# Computed maximum zone-centre phonon frequency without LO shift, elastic constant C11 and effective electron mass for a set of crystals of three elements

For 12 crystals of three elements, the maximum zone-centre phonon frequency without LO shift, elastic constant C11 and effective electron mass were calculated with PBEsol in GPAW. The values are given below.

| crystal | max. phonon at Γ, no LO shift (cm⁻¹) | C11 (GPa) | electron mass (mₑ) |
|---|---|---|---|
| KTlBr2 (P-3m1) | 126.6 | 22.6 | 0.37 |
| K2AgBr3 (P-3m1) | 163.2 | 30.5 | 0.35 |
| Zn2HgTe3 (P3m1) | 184.9 | 75.0 | 0.03 |
| Zn3Te2Se (I-4m2) | 207.0 | 96.3 | 0.09 |
| ZrCoAs (half-Heusler) | 259.6 | 301.1 | 2.33 |
| In4AsP3 (I-42m) | 328.4 | 92.1 | 0.03 |
| Mg4As2Te (P-6m2) | 416.2 | 62.0 | 0.12 |
| NaLiS (P6_3/mmc) | 444.3 | 85.4 | 0.29 |
| SrMgO2 (P4/mmm) | 479.8 | 202.7 | 0.27 |
| CsBe4P3 (P4/mmm) | 608.9 | 152.6 | 0.35 |
| CdSnO3 (R32) | 617.3 | 245.5 | 0.15 |
| Ga2CS (R3m) | 638.3 | 218.9 | 0.31 |

The elastic constant C11 of ZrCoAs, 301.1 GPa, is the highest elastic constant C11 in the table. At the other end stands KTlBr2 with 22.6 GPa. The elastic constant C11 and the maximum zone-centre phonon frequency without LO shift tend to increase together. An exception is ZrCoAs: its elastic constant C11 is higher than that of CsBe4P3 (301.1 GPa against 152.6 GPa), yet its maximum zone-centre phonon frequency without LO shift is lower (259.6 cm⁻¹ against 608.9 cm⁻¹). Zn3Te2Se and Mg4As2Te likewise depart from the tendency. The elastic constant C11 of Zn3Te2Se is higher (96.3 GPa against 62.0 GPa), but its maximum zone-centre phonon frequency without LO shift, at 207.0 cm⁻¹, is lower than the 416.2 cm⁻¹ of Mg4As2Te.